This table shows the outward shift of the neighbours, maximum shift of a host atom and gap between filled and empty levels of 6 point defects in crystals that contain tungsten. None of the values is measured: all were calculated in VASP with PBE+D3(BJ).

```
crystal     crystal structure                                                      defect  mean outward shift of neighbours (Å)  max. shift of a host atom (Å)  gap between filled and empty levels (eV)
WMoS4                   P-3m1                          S-on-Mo antisite, cell of 48 atoms                                 0.018                           0.05                                       0.0
W2Mo2TeSe7                 Pm  Se-on-W antisite (next to 5 Se and 1 Te), cell of 24 atoms                                 0.116                           0.23                                       0.0
W4Se5S3                  P3m1                   W vacancy (site 1 of 4), cell of 35 atoms                                -0.011                           0.13                                       0.0
WMoSe2S2                   Cm   Mo-on-W antisite (next to 2 S and 4 Se), cell of 24 atoms                                -0.003                           0.01                                       0.8
WMoTeSe3                 P3m1                          Mo-on-W antisite, cell of 24 atoms                                -0.002                           0.01                                       0.6
W3MoS8                  P-6m2             S-on-W antisite (site 2 of 2), cell of 48 atoms                                 0.013                           0.06                                       0.1
```

If we compare the gap between filled and empty levels with the maximum shift of a host atom, we see a general tendency for a larger gap between filled and empty levels to come with a smaller maximum shift of a host atom. The tendency is not without exceptions. Compare the S-on-W antisite in W3MoS8 with the S-on-Mo antisite in WMoS4: the gap between filled and empty levels of the S-on-W antisite in W3MoS8, 0.1 eV, is larger than the 0.0 eV of the S-on-Mo antisite in WMoS4, and yet the maximum shift of a host atom of the S-on-W antisite in W3MoS8, 0.06 Å, is larger than that of the S-on-Mo antisite in WMoS4, 0.05 Å.